**Table of change in volume per atom and distance to the site's neighbours for point defects in crystals that contain calcium**

The table below lists the change in volume per atom and distance to the site's neighbours of 14 point defects in crystals that contain calcium, all calculated with PET-OMat-S in UPET.

| crystal | crystal structure | defect | change in volume (%) | mean distance to neighbours (Å) |
|---|---|---|---|---|
| BaCaF4 | R-3m | Na-doped, cell of 24 atoms | −2.96 | 2.64 |
| CaIn2Si2 | P4mm | 12.5% Mg | −1.18 | 3.02 |
| CaGa2O4 | spinel | Na-doped, cell of 28 atoms | −0.51 | 2.18 |
| SrCaW2O8 | I-4 | Ta-doped, cell of 24 atoms | −0.43 | 1.88 |
| CaZnF4 | Cmmm | Ag-doped, cell of 24 atoms | −0.35 | 2.26 |
| CaF2 | fluorite | O-doped, cell of 24 atoms | 0.38 | 2.41 |
| CaPt5 | P6/mmm | Sr-doped, cell of 36 atoms | 0.49 | 3.39 |
| SrCaF4 | P4/mmm | Y-doped, cell of 24 atoms | 1.20 | 2.35 |
| CaCd2C3N6 | C2/m | 8.33% O | 1.23 | 1.22 |
| CaH2 | Pnma | Bi-doped, cell of 24 atoms | 1.28 | 2.54 |
| CaPtB2O6 | R-3 | In-doped, cell of 40 atoms | 1.88 | 2.17 |
| CaPd2Ge2 | I4/mmm | Bi-doped, −1.5% biaxial strain in the (001) plane, cell of 25 atoms | 2.37 | 2.77 |
| CaHfCu7Hg3 | Pm | 14.3% Ag | 3.45 | 2.84 |
| CaFe2As2 | I4/mmm | 25% Ru | 3.50 | 2.41 |

Of all the crystals here, CaCd2C3N6 with 8.33% O has the smallest distance to the site's neighbours, 1.22 Å, and Sr-doped CaPt5 the largest, 3.39 Å. Distance to the site's neighbours and change in volume per atom don't follow each other in any obvious way here. Averaged over the 3 crystals that contain oxygen, the distance to the site's neighbours is 2.08 Å. For the rest it is 2.53 Å.